Volume per atom, elastic constant C12, elastic constant C33 and Young's modulus computed for crystals of space group R3m that contain sulfur

UPET 0.3.1 was used to calculate volume per atom, elastic constant C12, elastic constant C33 and Young's modulus at the PET-MAD-S 1.6 level for 10 crystals of space group R3m that contain sulfur, and the table reports the values obtained.

| crystal | volume per atom (Å³) | C12 (GPa) | C33 (GPa) | Young's modulus (GPa) |
|---|---|---|---|---|
| VWCS | 12.536 | 105.81 | 325.0 | 185.48 |
| Mg2SnPb2S5 | 22.633 | 37.71 | 109.5 | 86.47 |
| Zn7Se3S4 | 20.904 | 46.34 | 128.0 | 83.83 |
| In2CS | 20.904 | 51.73 | 127.3 | 82.80 |
| MgZn3HgS5 | 21.407 | 50.77 | 124.3 | 66.09 |
| CdZnS2 | 22.359 | 46.49 | 118.6 | 58.73 |
| Mg5TeS4 | 24.598 | 37.97 | 89.3 | 51.89 |
| CuPb4Se4S4 | 26.569 | 30.45 | 69.7 | 40.01 |
| Cd3Hg2SeS4 | 26.345 | 49.75 | 84.3 | 37.94 |
| Tl3S3N | 24.456 | 18.73 | 38.6 | 19.36 |

On the whole, elastic constant C33 decreases as volume per atom increases. Entries with a larger volume per atom mostly show a lower elastic constant C33. Compare Cd3Hg2SeS4 (volume per atom 26.345 Å³, elastic constant C33 84.3 GPa) with Tl3S3N (volume per atom 24.456 Å³, elastic constant C33 38.6 GPa). Here the crystal with the larger volume per atom has the higher elastic constant C33. Volume per atom ranges from 12.536 Å³ for VWCS to 26.569 Å³ for CuPb4Se4S4.